Results for crystals of space group I-4 that contain oxygen: band gap and density

Listed here are band gap and density for 8 crystals of space group I-4 that contain oxygen. The values were obtained from calculations with PBE in VASP 6.6.1.

```json
[
  {"crystal": "Ti2VAlO8", "band gap (eV)": 1.496, "density (g/cm³)": 4.326},
  {"crystal": "LuV2BiO8", "band gap (eV)": 2.349, "density (g/cm³)": 6.918},
  {"crystal": "LiCdAsO4", "band gap (eV)": 2.556, "density (g/cm³)": 4.061},
  {"crystal": "LiScZrHfO6", "band gap (eV)": 3.068, "density (g/cm³)": 5.524},
  {"crystal": "YMg4NbO8", "band gap (eV)": 3.135, "density (g/cm³)": 3.325},
  {"crystal": "BaHfSnPbO6", "band gap (eV)": 3.309, "density (g/cm³)": 8.507},
  {"crystal": "SrCaZrHfO6", "band gap (eV)": 3.954, "density (g/cm³)": 6.002},
  {"crystal": "Al4As3PO16", "band gap (eV)": 4.348, "density (g/cm³)": 2.556}
]
```

The density and the band gap do not appear to be related in any clear way here. The highest density in the table is found for BaHfSnPbO6 (8.507 g/cm³), the lowest for Al4As3PO16 (2.556 g/cm³). Averaged over the 3 crystals that contain hafnium, the density is 6.678 g/cm³. The remaining crystals average 4.237 g/cm³. With PBE, volumes are usually obtained slightly too large, and densities correspondingly slightly too low. The synthesis of all of these crystals is not shown to be possible by such calculations. Some exist only on paper.